Consider the following 10 crystals of three elements. Their densities were calculated using MACE 0.3.16 at the MACE-MPA-0+D3(BJ) level, and the results are given in the table. Unlike the other columns, the mean atomic mass needs no calculation beyond the formula itself.

```
crystal,structure,density (g/cm³),mean atomic mass (u)
MgSiN2,Pna2_1,3.15,20.1
YAl3N4,Cmmm,4.74,28.2
Mg3CdO4,Pm-3m,4.86,31.2
MgZn3O4,R3m,4.88,35.6
Zr3SiO8,Amm2,5.40,35.8
Ag2GeS3,Cmc2_1,4.84,64.1
ZnPbO2,P2_1/m,7.64,76.1
GaAgSe2,I-42d,5.65,83.9
InCuSe2,P-4m2,5.73,84.1
Cd2AsBr,P3m1,5.05,94.9
```

Crystals with a higher mean atomic mass tend, on the whole, to have a higher density as well. This does not hold for every pair. Although the mean atomic mass of Cd2AsBr (94.9 u) is higher than that of ZnPbO2 (76.1 u), the density of Cd2AsBr is lower: 5.05 g/cm³ against 7.64 g/cm³. Although the atoms of Cd2AsBr are heavier, it is the less dense of the two because they take up more room: 31.212 Å³ per atom against 16.552 Å³ for ZnPbO2. Since density is the mean atomic mass divided by the volume per atom, this accounts for the difference entirely. Likewise, Ag2GeS3 has a higher mean atomic mass than MgZn3O4 (64.1 u and 35.6 u respectively), while its density is lower (4.84 g/cm³ and 4.88 g/cm³). Taking the 3 crystals that contain magnesium on their own, we find a mean density of 4.30 g/cm³. For the remainder the mean is 5.58 g/cm³. The density is highest for ZnPbO2 (7.64 g/cm³) and lowest for MgSiN2 (3.15 g/cm³).